These are my r2SCAN+rVV10 results from the unnamed code for 11 films with (001) faces, listing the density of states near the Fermi level, mean nearest-neighbour distance and surface energy of each.

```
crystal        crystal structure    film  DOS within 0.2 eV of the Fermi level (states/eV per atom)  mean nearest-neighbour distance (Å)  surface energy (J/m²)
ThSb(001)              rock salt  15.7 Å                                                        0.6                               3.1264                    0.8
Hf2Cd(001)                I4/mmm  13.7 Å                                                        1.1                               3.0472                    2.9
ZrAg(001)                 P4/nmm  19.6 Å                                                        0.9                               2.8847                    2.7
NiSi(001)                   Pnma  11.0 Å                                                        0.3                               2.2576                    2.3
Hf2TiC3(001)              I4/mmm  13.5 Å                                                        0.1                               2.1888                    2.0
NiPdSiGe(001)             P2_1/m  18.0 Å                                                        0.3                               2.3438                    1.6
NiSn(001)                   Pnma   8.7 Å                                                        0.6                               2.5173                    1.4
Ga4Ni3(001)                 C2/m  13.7 Å                                                        0.5                               2.3729                    1.5
Cu(001)                      fcc   3.6 Å                                                        0.3                               2.4575                    2.0
Sr2FeO3(001)                Immm  12.4 Å                                                        0.2                               2.1576                    0.9
ZrRuP(001)                  Pnma   3.6 Å                                                        0.6                               2.4066                    2.4
```

I get the highest density of states near the Fermi level for Hf2Cd(001), 1.1 states/eV per atom, and the lowest density of states near the Fermi level for Hf2TiC3(001), 0.1 states/eV per atom. As a rough trend, the entries with a higher density of states near the Fermi level also have a larger mean nearest-neighbour distance. I'd point to ZrAg(001) and ThSb(001) as one exception. The density of states near the Fermi level is 0.9 states/eV per atom for ZrAg(001) and 0.6 states/eV per atom for ThSb(001), while the mean nearest-neighbour distance is 2.8847 Å for ZrAg(001) and 3.1264 Å for ThSb(001), so the mean nearest-neighbour distance of ZrAg(001) is smaller despite its higher density of states near the Fermi level. I also see this with Ga4Ni3(001) compared to Cu(001). The density of states near the Fermi level of Ga4Ni3(001) is higher, 0.5 states/eV per atom against 0.3 states/eV per atom, while its mean nearest-neighbour distance is smaller, 2.3729 Å against 2.4575 Å.